For 9 crystals that contain oxygen we computed the reflectance at 589 nm, onset of strong absorption, median optical transition energy and extinction coefficient at 193 nm at the r2SCAN (shifted to the evGW0@r2SCAN gap) level in VASP. The results are given in the following table.

| crystal | structure | reflectance at 589 nm (%) | onset of absorption above 10 per μm (eV) | median optical transition energy (eV) | extinction coefficient at 193 nm |
|---|---|---|---|---|---|
| LaScAl2O6 | P-3m1 | 8.9 | 6.63 | 12.319 | 0.04 |
| LaYAl2O6 | P-3m1 | 8.9 | 6.46 | 12.117 | 0.11 |
| SrCaSn2O6 | P4/mmm | 8.8 | 5.88 | 11.181 | 0.19 |
| YAlO3 | cubic perovskite | 10.5 | 6.73 | 11.134 | 0.02 |
| Sr2ZrSnO6 | P4/mmm | 9.6 | 6.48 | 11.050 | 0.14 |
| Ba2HfTiO6 | P4/mmm | 13.0 | 4.99 | 10.233 | 0.84 |
| LaAl2BiO6 | P-3m1 | 11.7 | 5.37 | 9.716 | 0.81 |
| BaO | NiAs type | 11.4 | 5.11 | 9.342 | 0.90 |
| ZrSnPb2O6 | P4/mmm | 17.6 | 4.27 | 6.918 | 1.43 |

- As a rule of thumb for this table, the higher the reflectance at 589 nm, the lower the median optical transition energy, although the trend is not strict.
- For Ba2HfTiO6 against BaO it works the other way: the higher reflectance at 589 nm belongs to Ba2HfTiO6 (13.0 % against 11.4 %), but the median optical transition energy of Ba2HfTiO6 is higher (10.233 eV against 9.342 eV).
- Looking at the reflectance at 589 nm, ZrSnPb2O6 comes out on top with 17.6 %, and SrCaSn2O6 comes last with 8.8 %.